# Net spin moments per atom of crystals that contain indium

For 7 crystals that contain indium, the table gives the net spin moments per atom. These are calculated values, obtained with r2SCAN in VASP 6.6.1. We did not relax the structures with the same method: that step had already been done with PBE. The mean atomic mass column is read off the formula of each crystal and was not calculated.

```
crystal            net moment per atom (μB)  mean atomic mass (u)
Na2CrInO4 (C2/m)                      0.375                 34.60
CrInO3 (R3c)                          0.600                 42.96
ScIn3Fe2S8 (R-3m)                     0.571                 54.11
V6AlIn (Pm-3)                         0.471                 55.93
GdInN2 (R-3m)                         1.750                 75.02
InFe2Co4Pb (R-3m)                     1.402                 83.68
GdInAu (P-62m)                        2.413                156.35
```

The net spin moment per atom ranges from 0.375 μB for Na2CrInO4 up to 2.413 μB for GdInAu. Crystals with a larger net spin moment per atom mostly have a higher mean atomic mass as well. One exception: CrInO3 has a larger net spin moment per atom than V6AlIn (0.600 μB against 0.471 μB), while its mean atomic mass is lower (42.96 u against 55.93 u).